Below are the effective electron mass, band gap and effective hole mass for 9 crystals that contain nitrogen. All values were calculated with rev-vdW-DF2 using VASP.

```
crystal           electron mass (mₑ)  band gap (eV)  hole mass (mₑ)
B4PN3 (Imm2)                    0.46           1.36             0.8
GaB3P2N2 (Cm)                   0.45           0.49             0.4
GaB3P2N2 (R3m)                  0.51           0.73             0.4
GaB5P3N3 (P-6m2)                0.33           0.63             0.2
Al2B4P3N3 (Amm2)                0.64           0.62             0.6
Ge2NF (Pmn2_1)                  0.25           0.68             0.7
AlBN2 (Aem2)                    0.54           2.26             1.0
Ga2BN3 (Amm2)                   0.42           2.29             2.8
B5SbN6 (Cm)                     1.02           2.77             1.3
```

Looking at the effective hole mass column, the largest value belongs to Ga2BN3 (2.8 mₑ) and the smallest to GaB5P3N3 (0.2 mₑ). A larger effective hole mass mostly goes with a larger band gap in this table. Compare GaB3P2N2 (Cm) with GaB5P3N3. The effective hole mass of GaB3P2N2 (Cm) is larger (0.4 mₑ against 0.2 mₑ), while its band gap is smaller (0.49 eV against 0.63 eV).

Not all of these crystals are necessarily possible to make, and some exist only on paper. Calculations like these cannot settle that question.